Notes on point defects in crystals that contain tungsten: defect formation energy, outward shift of the neighbours and maximum shift of a host atom

Here are 8 point defects in crystals that contain tungsten. For each one we give the defect formation energy, outward shift of the neighbours and maximum shift of a host atom, calculated with r2SCAN+D3(BJ) in the unnamed plane-wave code.

```
crystal,crystal structure,defect,defect formation energy (eV),mean outward shift of neighbours (Å),max. shift of a host atom (Å)
W2Se3S,P3m1,"Se vacancy (site 1 of 3), cell of 23 atoms",3.2,-0.08,0.09
WMo3S8,Pmm2,"S vacancy (site 4 of 4), cell of 23 atoms",3.4,-0.03,0.04
TaWMo2S8,Imm2,"Mo vacancy, cell of 23 atoms",6.5,0.08,0.60
TaWMoS6,P3m1,"Mo vacancy, cell of 35 atoms",6.5,0.08,0.61
W3MoSi8,P2/m,"W vacancy (site 1 of 2), cell of 23 atoms",3.8,-0.06,0.08
NbWMo2S8,Imm2,"S vacancy (site 4 of 4), cell of 23 atoms",3.4,-0.09,0.14
NbWTe4,–,"Te vacancy (next to 1 Nb and 2 W), sheet, cell of 35 atoms",2.3,-0.30,0.49
NbW3S8,Pmm2,"W vacancy (site 2 of 3), cell of 23 atoms",6.6,0.04,0.11
```

Crystals with a higher defect formation energy tend to have a larger outward shift of the neighbours as well. The tendency does not always hold. For the W vacancy in NbW3S8 the defect formation energy is 6.6 eV, for the Mo vacancy in TaWMo2S8 it is 6.5 eV. The outward shift of the neighbours of the W vacancy in NbW3S8 is 0.04 Å, which is smaller than the 0.08 Å of the Mo vacancy in TaWMo2S8. The defects are neutral. Their energies are for atoms exchanged with the pure elements.